**Computed mean nearest-neighbour distance and surface energy of selected films that contain silicon**

The mean nearest-neighbour distance and surface energy shown for the following 15 films that contain silicon were obtained by calculation, with PET-OMat-S as the method and UPET as the code.

| crystal | crystal structure | film | mean nearest-neighbour distance (Å) | surface energy (J/m²) |
|---|---|---|---|---|
| SrCaSi(001) | Pnma | 4.5 Å | 2.9825 | 0.43 |
| ZrSiGe(110) | F222 | 6.6 Å | 2.6296 | 1.72 |
| ZrTiSi3Ge(100) | C2 | 4.4 Å | 2.5566 | 1.33 |
| TiNbSiGe(010) | Cm | 3.6 Å | 2.5545 | 1.54 |
| Ti2Pt2SiGe(11-20) | R3m | 10.4 Å | 2.5078 | 1.91 |
| TiVSi4(110) | F222 | 4.1 Å | 2.4691 | 1.72 |
| Mn2SiGe(100) | P2_1 | 4.6 Å | 2.4143 | 1.43 |
| TiMnSi2(100) | Pmn2_1 | 5.6 Å | 2.4141 | 1.66 |
| VFeSi2(100) | P2_1 | 13.7 Å | 2.3291 | 2.19 |
| CoIrSi4(101) | P4/mmm | 12.8 Å | 2.3109 | 1.04 |
| CoAuSi2(100) | Pmn2_1 | 5.2 Å | 2.2830 | 1.18 |
| Si4C(110) | C2/m | 9.5 Å | 2.1137 | 1.00 |
| MgSiN2(10-10) | R-3m | 4.1 Å | 1.8375 | 2.28 |
| SiGeO4(010) | P2_12_12 | 7.0 Å | 1.7210 | 1.14 |
| SiO2(001) | rutile | 4.0 Å | 1.6694 | 2.80 |

The mean nearest-neighbour distance ranges from 1.6694 Å for SiO2(001) to 2.9825 Å for SrCaSi(001). Across these entries, the mean nearest-neighbour distance and the surface energy vary without an evident pattern between them. The mean nearest-neighbour distance of VFeSi2(100), 2.3291 Å, is close to the 2.3109 Å of CoIrSi4(101). Their values of the surface energy are well apart, 2.19 J/m² and 1.04 J/m².